The minimum direct gaps reported here for 12 crystals that contain zinc are calculated values. I obtained them with evGW0@r2SCAN, as implemented in VASP, and list them in the table. The structures used here had been relaxed with HSE06 in advance. I obtained the mean atomic mass from the chemical formula alone, not from the calculations.

```json
[
  {"crystal": "ZnTe (P6_3mc)", "mean atomic mass (u)": 96, "minimum direct gap (eV)": 2.538},
  {"crystal": "Cu2ZnSnS4 (I-4)", "mean atomic mass (u)": 55, "minimum direct gap (eV)": 1.017},
  {"crystal": "Zn2SiSnO6 (R3)", "mean atomic mass (u)": 37, "minimum direct gap (eV)": 5.086},
  {"crystal": "ZnSiAs2 (I-42d)", "mean atomic mass (u)": 61, "minimum direct gap (eV)": 1.762},
  {"crystal": "Zn2GeSnO6 (R3)", "mean atomic mass (u)": 42, "minimum direct gap (eV)": 4.420},
  {"crystal": "ZnSnAs2 (I-42d)", "mean atomic mass (u)": 83, "minimum direct gap (eV)": 0.658},
  {"crystal": "HfZn2SnO6 (R3)", "mean atomic mass (u)": 52, "minimum direct gap (eV)": 4.842},
  {"crystal": "ZnGeS3 (R-3)", "mean atomic mass (u)": 47, "minimum direct gap (eV)": 2.405},
  {"crystal": "ZnCu2SiTe4 (I-42m)", "mean atomic mass (u)": 91, "minimum direct gap (eV)": 0.955},
  {"crystal": "Zn3P2 (P4_2/nmc)", "mean atomic mass (u)": 52, "minimum direct gap (eV)": 1.062},
  {"crystal": "ZnGeO3 (R-3)", "mean atomic mass (u)": 37, "minimum direct gap (eV)": 5.286},
  {"crystal": "TiZn2SnO6 (R3)", "mean atomic mass (u)": 39, "minimum direct gap (eV)": 5.125}
]
```

- Crystals with a larger minimum direct gap tend to have a lower mean atomic mass, although the trend is not strict.
- This does not hold for ZnTe and Cu2ZnSnS4. Although ZnTe has the larger minimum direct gap (2.538 eV against 1.017 eV), its mean atomic mass (96 u) is higher than that of Cu2ZnSnS4 (55 u).
- The calculated minimum direct gap is smallest for ZnSnAs2, with 0.658 eV, and largest for ZnGeO3, with 5.286 eV.